Worked example: density and mean nearest-neighbour distance of crystals of space group Cmmm that contain oxygen

For this exercise, 10 crystals of space group Cmmm that contain oxygen were calculated with PET-MAD-S 1.6 in UPET, and the table gives their density and mean nearest-neighbour distance.

| crystal | density (g/cm³) | mean nearest-neighbour distance (Å) |
|---|---|---|
| Hf3NbO8 | 9.84 | 2.1643 |
| HfTi2Pb3O9 | 8.93 | 2.0892 |
| TaBiO4 | 8.90 | 2.0385 |
| NbRuW2O8 | 8.57 | 1.9763 |
| Ge3SnO8 | 6.43 | 1.9013 |
| WMoO6 | 5.24 | 1.8953 |
| Ba2I2O | 5.20 | 3.0307 |
| ZrSiO4 | 4.94 | 1.8450 |
| MoTe2O9 | 4.68 | 1.9004 |
| TiSiO4 | 4.27 | 1.8172 |

The density ranges from 4.27 g/cm³ for TiSiO4 up to 9.84 g/cm³ for Hf3NbO8. If we order the crystals by mean nearest-neighbour distance, the density mostly increases along the list as well. A case that runs against it is Ba2I2O, whose mean nearest-neighbour distance of 3.0307 Å exceeds the 2.0385 Å of TaBiO4, while its density of 5.20 g/cm³ is lower than the value for TaBiO4, 8.90 g/cm³.